**Crystals of space group Pm-3m: transverse speed of sound, elastic constant C44, elastic constant C12 and elastic constant C11**

Transverse speed of sound, elastic constant C44, elastic constant C12 and elastic constant C11 of 9 crystals of space group Pm-3m, from PBE calculations in VASP.

```
crystal  transverse speed of sound (km/s)  C44 (GPa)  C12 (GPa)  C11 (GPa)
Ta3MoC4                             4.077      171.6        127     725.23
Nb4CN3                              4.327      110.4        148     629.45
ZnCo3C                              3.743       90.9        116     432.11
LiNi3C                              2.883       27.8         87     312.07
GaIn3N4                             3.512      123.9        120     255.23
Ni3PbC                              1.926       27.9        118     247.60
Sc3PbC                              3.515       71.7         41     209.11
SrCo3O4                             2.147       22.9        116     183.20
Ca3SnO                              3.502       50.5         29     106.82
```

Mostly, a crystal with a higher transverse speed of sound also has a higher elastic constant C44. For ZnCo3C the transverse speed of sound is higher than for GaIn3N4 (3.743 km/s, 3.512 km/s), but the elastic constant C44 is lower (90.9 GPa, 123.9 GPa). Elastic constant C44 is highest for Ta3MoC4 (171.6 GPa) and lowest for SrCo3O4 (22.9 GPa). GaIn3N4 and Ca3SnO have nearly the same transverse speed of sound (3.512 km/s, 3.502 km/s) but clearly different elastic constant C44 (123.9 GPa, 50.5 GPa).